Unnamed-code calculations at the r2SCAN level provide the net spin moment per atom, density of states near the Fermi level and work function listed here for 11 films with (11-20) faces. Before these calculations, all structures were relaxed with PBEsol.

| crystal | crystal structure | film | net moment per atom (μB) | DOS within 0.2 eV of the Fermi level (states/eV per atom) | work function (eV) |
|---|---|---|---|---|---|
| MgZnCuO3(11-20) | P3m1 | 9.6 Å | 0.2 | 0.22 | 5.0 |
| Co3Ni3Pd2Pt(11-20) | – | 8 Å, Pt at the surface | 1.0 | 0.87 | 4.7 |
| CoNiPd(11-20) | P3m1 | 7.8 Å | 1.0 | 0.81 | 4.4 |
| CoCu(11-20) | WC type | 3.7 Å | 0.9 | 0.52 | 4.4 |
| TaCo2Cu(11-20) | P3m1 | 5.3 Å | 0.8 | 0.75 | 4.4 |
| FeCo2(11-20) | P-6m2 | 4.9 Å | 2.2 | 0.88 | 4.4 |
| FeCo3(11-20) | P-6m2 | 7.4 Å | 2.1 | 0.71 | 4.3 |
| CoCu2Ag(11-20) | P-6m2 | 7.8 Å | 0.5 | 0.46 | 4.3 |
| CoCuAg(11-20) | P3m1 | 6.6 Å | 0.6 | 0.47 | 4.2 |
| MgMnMo2N4(11-20) | P-3m1 | 7.1 Å | 0.3 | 0.39 | 4.2 |
| CoAg(11-20) | WC type | 8.0 Å | 0.9 | 0.67 | 4.2 |

Net spin moment per atom and density of states near the Fermi level tend to rise together here: a higher density of states near the Fermi level mostly comes with a larger net spin moment per atom. Compared with FeCo3(11-20), Co3Ni3Pd2Pt(11-20) has the higher density of states near the Fermi level (0.87 states/eV per atom against 0.71 states/eV per atom), yet its net spin moment per atom, at 1.0 μB against 2.1 μB, is smaller. For Co3Ni3Pd2Pt(11-20), density of states near the Fermi level is 0.87 states/eV per atom and net spin moment per atom is 1.0 μB. For FeCo2(11-20), density of states near the Fermi level is nearly the same at 0.88 states/eV per atom, while net spin moment per atom is clearly different at 2.2 μB. A mean net spin moment per atom of 0.6 μB is found for the 5 crystals that contain copper, against 1.2 μB for the others. With 2.2 μB, FeCo2(11-20) has the largest net spin moment per atom listed, while MgZnCuO3(11-20) has the smallest at 0.2 μB.